Formation energy and mean nearest-neighbour distance of crystals that contain titanium

Below are 13 crystals that contain titanium with their formation energy and mean nearest-neighbour distance. The values come from PBE+D3(BJ) calculations run in VASP 6.6.1. Unlike the other columns, the mean atomic mass needs no calculation. The formula fixes it.

| crystal | structure | mean atomic mass (u) | formation energy (eV/atom) | mean nearest-neighbour distance (Å) |
|---|---|---|---|---|
| TiWTe2Se2 | P3m1 | 107.47 | −0.532 | 2.6098 |
| Ti2W2Se7S | Pm | 87.36 | −0.799 | 2.5084 |
| Ti2Pt2Se7S | P3m1 | 89.23 | −0.754 | 2.5153 |
| ZrTiSeS3 | P3m1 | 52.37 | −1.447 | 2.5061 |
| TiNbTeS3 | P3m1 | 60.76 | −1.057 | 2.4957 |
| TiSnTeS3 | P3m1 | 65.06 | −0.791 | 2.5502 |
| TiWSe2S2 | Cm | 75.63 | −0.897 | 2.4431 |
| TiPdMoSe6 | Cm | 80.45 | −0.598 | 2.5111 |
| TiSn2Se3S3 | P3m1 | 68.71 | −0.678 | 2.5785 |
| TiWTe2S2 | P-6m2 | 91.84 | −0.656 | 2.6004 |
| Ti2SeS2 | P-3m1 | 47.77 | −0.980 | 2.3328 |
| Hf2TiSe6 | R-3 | 97.63 | −1.250 | 2.5949 |
| Ti2Re2SeS7 | P3m1 | 64.30 | −0.796 | 2.4123 |

At one end of the mean nearest-neighbour distance column stands TiWTe2Se2 with 2.6098 Å. At the other end stands Ti2SeS2 with 2.3328 Å. Crystals with a larger mean nearest-neighbour distance tend to have a higher mean atomic mass as well. TiSnTeS3 and Ti2W2Se7S go against this. Although TiSnTeS3 has the larger mean nearest-neighbour distance of the two (2.5502 Å and 2.5084 Å), its mean atomic mass of 65.06 u is lower than the 87.36 u of Ti2W2Se7S. ZrTiSeS3 and TiWSe2S2 form a further exception. For ZrTiSeS3 the mean nearest-neighbour distance is 2.5061 Å and for TiWSe2S2 it is 2.4431 Å, so ZrTiSeS3 has the larger mean nearest-neighbour distance. Even so, the mean atomic mass of ZrTiSeS3, 52.37 u, is lower than that of TiWSe2S2, 75.63 u. With 2.5153 Å and 2.5061 Å, Ti2Pt2Se7S and ZrTiSeS3 have almost equal mean nearest-neighbour distances. Their mean atomic masses, 89.23 u and 52.37 u, are clearly apart.